### Data set: minimum optical phonon frequency, bulk modulus and density of crystals that contain molybdenum

We calculate the minimum optical phonon frequency, bulk modulus and density of 6 crystals that contain molybdenum with SevenNet-0, running SevenNet 0.13.0, and collect the results in this table. The calculations do not produce the mean atomic mass. We compute it from the formula.

```
crystal   structure  min. optical phonon at Γ (cm⁻¹)  bulk modulus (GPa)  mean atomic mass (u)  density (g/cm³)
HfNiMo         Imma                               22                 176                111.04             11.5
NbMo2          Fmmm                               80                 216                 94.94              9.4
Nb2Fe3Mo       R-3m                               86                 175                 74.88              8.7
WMoSi4         C2/m                               78                 213                 65.36              7.9
HfMo3N4       P-3m1                               62                 355                 65.30             10.3
MoN         WC type                              214                 329                 54.98              8.9
```

HfMo3N4 has the highest bulk modulus in the table, at 355 GPa, and Nb2Fe3Mo has the lowest, at 175 GPa. As a rule, though not without exceptions, the mean atomic mass is lower where the bulk modulus is higher. Compare HfNiMo with Nb2Fe3Mo: HfNiMo has a higher bulk modulus (176 GPa against 175 GPa), and still its mean atomic mass is higher (111.04 u against 74.88 u). NbMo2 and WMoSi4 have nearly the same bulk modulus (216 GPa and 213 GPa) but clearly different mean atomic masses (94.94 u and 65.36 u).